**Values of band gaps across crystals of space group R-3c**

This table holds the band gaps for 9 crystals of space group R-3c. None of it is measured: the numbers were computed with LDA, using FLEUR. We did not relax the structures again here. They come from an earlier relaxation with PBEsol. Keep in mind that the mean atomic mass is fixed by the formula and is not an output of the calculations.

\begin{tabular}{lrr}
\hline
crystal & band gap (eV) & mean atomic mass (u) \\
\hline
AlH3 & 2.2 & 7.50 \\
NaMoO3 & 0.0 & 33.39 \\
AgAu2Sn3 & 0.0 & 142.99 \\
Lu2O3 & 3.9 & 79.59 \\
Ti2O3 & 0.0 & 28.75 \\
LuYO3 & 3.0 & 62.37 \\
V2O3 & 0.0 & 29.98 \\
LaLuO3 & 3.8 & 72.38 \\
Cs6I4O & 2.0 & 120.10 \\
\hline
\end{tabular}

If we take only the 3 crystals that contain lutetium, the band gap averages 3.6 eV. Over the remaining crystals it averages 0.7 eV. In this table, the mean atomic mass and the band gap show no clear relation to each other.

Band gaps calculated with LDA are usually smaller than measured ones.